The table below holds calculated values of distance to the site's neighbours and change in volume per atom for 12 point defects in crystals that contain lead. All of them come from PBEsol runs in the unnamed code.

<table>
<tr><th>crystal</th><th>crystal structure</th><th>defect</th><th>mean distance to neighbours (Å)</th><th>change in volume (%)</th></tr>
<tr><td>Sn3PbSe4</td><td>Pm-3m</td><td>Cu-doped, cell of 32 atoms</td><td>2.77</td><td>-2.817</td></tr>
<tr><td>Ag3AuPb3Sb</td><td>Pmm2</td><td>Zn-doped, cell of 32 atoms</td><td>3.31</td><td>-3.873</td></tr>
<tr><td>SiGe4Sn2Pb</td><td>Pm</td><td>12.5% Bi</td><td>2.75</td><td>1.157</td></tr>
<tr><td>PbTe</td><td>rock salt</td><td>V-doped, cell of 32 atoms</td><td>2.89</td><td>-1.864</td></tr>
<tr><td>Pb2SeS</td><td>P4/mmm</td><td>Ag-doped, cell of 32 atoms</td><td>2.91</td><td>-2.339</td></tr>
<tr><td>Sn2Pb4Te5Se</td><td>P3m1</td><td>Sb-doped, cell of 36 atoms</td><td>3.01</td><td>-0.164</td></tr>
<tr><td>BaTi2PbO6</td><td>I4mm</td><td>F-doped, cell of 40 atoms</td><td>2.10</td><td>-1.719</td></tr>
<tr><td>Si2Ge3Pb</td><td>Imm2</td><td>16.7% As</td><td>2.59</td><td>0.518</td></tr>
<tr><td>PbS</td><td>rock salt</td><td>6.25% Mg</td><td>2.75</td><td>-1.744</td></tr>
<tr><td>BaTaAlPbO6</td><td>F-43m</td><td>Cl-doped, cell of 30 atoms</td><td>2.51</td><td>6.632</td></tr>
<tr><td>Ge11Pb</td><td>P3m1</td><td>Sb-doped, cell of 48 atoms</td><td>2.64</td><td>-0.081</td></tr>
<tr><td>KNaLi6Pb2O8</td><td>P1</td><td>Cd-doped, cell of 36 atoms</td><td>2.16</td><td>3.786</td></tr>
</table>

Crystals with a larger change in volume per atom mostly have a smaller distance to the site's neighbours. Compare SiGe4Sn2Pb with 12.5% Bi with F-doped BaTi2PbO6: SiGe4Sn2Pb with 12.5% Bi has the larger change in volume per atom (1.157 % versus -1.719 %) but the larger distance to the site's neighbours (2.75 Å versus 2.10 Å). Sb-doped Sn2Pb4Te5Se and Cu-doped Sn3PbSe4 also break the tendency: Sb-doped Sn2Pb4Te5Se has the larger change in volume per atom (-0.164 % against -2.817 %), yet its distance to the site's neighbours is larger than that of Cu-doped Sn3PbSe4 (3.01 Å against 2.77 Å). We split the table: the 3 crystals that contain oxygen average 2.26 Å in distance to the site's neighbours, the others 2.85 Å. The change in volume per atom barely separates F-doped BaTi2PbO6 (-1.719 %) from PbS with 6.25% Mg (-1.744 %), while the distance to the site's neighbours does: 2.10 Å against 2.75 Å.